## Calculated band gap on the k-point mesh and formation energy of crystals of space group Pmm2 that contain oxygen

For 11 crystals of space group Pmm2 that contain oxygen, the band gap on the k-point mesh and formation energy given below were obtained from PBE+U calculations performed with VASP. A gap below 0.1 eV counts as zero.

| crystal | gap on the k-point mesh (eV) | formation energy (eV/atom) |
|---|---|---|
| ZrMn4Pb5O15 | 0.0 | -1.857 |
| Ti3Mn2Pb5O15 | 0.0 | -2.280 |
| HfV4Pb5O15 | 1.7 | -2.282 |
| Sr2LaNi3O7 | 0.0 | -2.222 |
| Ca2NdFe3O7 | 0.0 | -2.377 |
| ZnFe8Ni3O16 | 2.2 | -1.584 |
| HfMn2CrO6 | 1.0 | -2.380 |
| La3GdCl4O4 | 4.2 | -3.584 |
| ZrCrPb2O6 | 0.9 | -2.328 |
| Sr3Cr2InO8 | 0.0 | -2.579 |
| Zn3Cr8FeO16 | 2.4 | -2.246 |

The formation energy ranges from -3.584 eV/atom for La3GdCl4O4 to -1.584 eV/atom for ZnFe8Ni3O16. No clear relation between the band gap on the k-point mesh and the formation energy is apparent in these data.